## Point defects in crystals that contain copper: defect formation energy and outward shift of the neighbours

Listed below are 13 point defects in crystals that contain copper with their defect formation energy and outward shift of the neighbours. The values were calculated in SevenNet at the SevenNet-0 level.

| crystal | crystal structure | defect | defect formation energy (eV) | mean outward shift of neighbours (Å) |
|---|---|---|---|---|
| Cu2O | Cmme | Cu vacancy (site 1 of 2), +2.4% biaxial strain in the (110) plane, cell of 23 atoms | -0.29 | -0.138 |
| CuPtSn2 | P-6m2 | Cu vacancy, cell of 31 atoms | 0.36 | -0.084 |
| AlCu | C2/m | Cu vacancy (site 2 of 3), cell of 29 atoms | 0.74 | -0.046 |
| NiCu | R-3m | Cu vacancy, cell of 31 atoms | 0.78 | -0.035 |
| La2CuAgSb4 | P-4m2 | Ag-on-Sb antisite (site 2 of 3), cell of 32 atoms | 0.48 | -0.035 |
| Al5Cu | Cmmm | Cu vacancy, cell of 35 atoms | 0.48 | -0.003 |
| CuRh2S4 | spinel | Cu vacancy, cell of 27 atoms | 0.61 | 0.070 |
| BaYCu2O5 | P4/mmm | Cu vacancy, cell of 35 atoms | 1.83 | 0.147 |
| Na6CuAuO4 | Cmmm | Na vacancy (site 3 of 4), cell of 47 atoms | 1.88 | 0.150 |
| CaCuO2 | P4/mmm | Ca vacancy, cell of 31 atoms | 6.66 | 0.152 |
| CrCuS2 | R3m | S-on-Cu antisite, cell of 28 atoms | 1.68 | 0.153 |
| CuS | P6_3/mmc | S vacancy (4-fold site), cell of 35 atoms | 1.07 | 0.449 |
| Na4CuPdF8 | P-1 | F vacancy (site 3 of 4), cell of 27 atoms | 2.55 | 0.704 |

Where the outward shift of the neighbours was larger, the defect formation energy was usually higher too. One counterexample was the S vacancy in CuS, whose outward shift of the neighbours of 0.449 Å was larger than that of the Na vacancy in Na6CuAuO4, at 0.150 Å. Its defect formation energy, 1.07 eV, was nevertheless lower than the 1.88 eV found for the Na vacancy in Na6CuAuO4. For the Ca vacancy in CaCuO2 the outward shift of the neighbours was 0.152 Å and the defect formation energy 6.66 eV. For the S-on-Cu antisite in CrCuS2 the outward shift of the neighbours was almost the same, 0.153 Å, while the defect formation energy was clearly different, 1.68 eV. Energies of the defects, all neutral, were given for atoms exchanged with the pure elements.